Calculated ionisation energy, electron affinity and surface energy for films that contain platinum

Let's look at 6 films that contain platinum. We use CP2K with PBE to calculate their ionisation energy, electron affinity and surface energy, and the table sums them up.

<table>
<tr><th>crystal</th><th>crystal structure</th><th>film</th><th>ionisation energy (eV)</th><th>electron affinity (eV)</th><th>surface energy (J/m²)</th></tr>
<tr><td>NiPt3S4(110)</td><td>Pmmm</td><td>14.9 Å</td><td>5.2</td><td>5.2</td><td>0.6</td></tr>
<tr><td>PtSnSe4(110)</td><td>Imma</td><td>8.2 Å</td><td>5.4</td><td>5.1</td><td>0.4</td></tr>
<tr><td>K2PtBr6(111)</td><td>Fm-3m</td><td>18.3 Å</td><td>6.2</td><td>5.0</td><td>0.1</td></tr>
<tr><td>PtSnSe(001)</td><td>P2_13</td><td>12.7 Å</td><td>5.1</td><td>4.6</td><td>0.8</td></tr>
<tr><td>LuScPt2Bi2(11-20)</td><td>R3m</td><td>4.7 Å</td><td>3.7</td><td>3.6</td><td>0.9</td></tr>
<tr><td>K2PtF6(10-10)</td><td>P-3m1</td><td>20.4 Å</td><td>5.8</td><td>3.3</td><td>0.2</td></tr>
</table>

The surface energy runs from 0.1 J/m² for K2PtBr6(111) up to 0.9 J/m² for LuScPt2Bi2(11-20). We can line the crystals up by ionisation energy, and the surface energy order comes out as that list read backwards.